Calculated band gaps of crystals of space group R3m

For 10 crystals of space group R3m we calculated the band gaps with r2SCAN, using VASP 6.6.1, and collected the results in the table below. The column with the mean atomic mass was not calculated. It is simply worked out from the chemical formula.

| crystal | band gap (eV) | mean atomic mass (u) |
|---|---|---|
| InBAs2 | 0.00 | 68.9 |
| RbMgSbO3 | 3.58 | 46.6 |
| Ga2SbAs | 0.00 | 84.0 |
| Ga2AsP | 1.44 | 61.3 |
| B2SbP | 0.58 | 43.6 |
| WS2 | 1.39 | 82.7 |
| Al | 0.00 | 27.0 |
| Be2TeO | 0.00 | 40.4 |
| MgZnO2 | 2.21 | 30.4 |
| B2BiAs | 0.47 | 76.4 |

Sorting by band gap does not put the crystals in any recognisable order of mean atomic mass. On average, the band gap is 1.93 eV for the 3 crystals that contain oxygen, and 0.55 eV for the rest.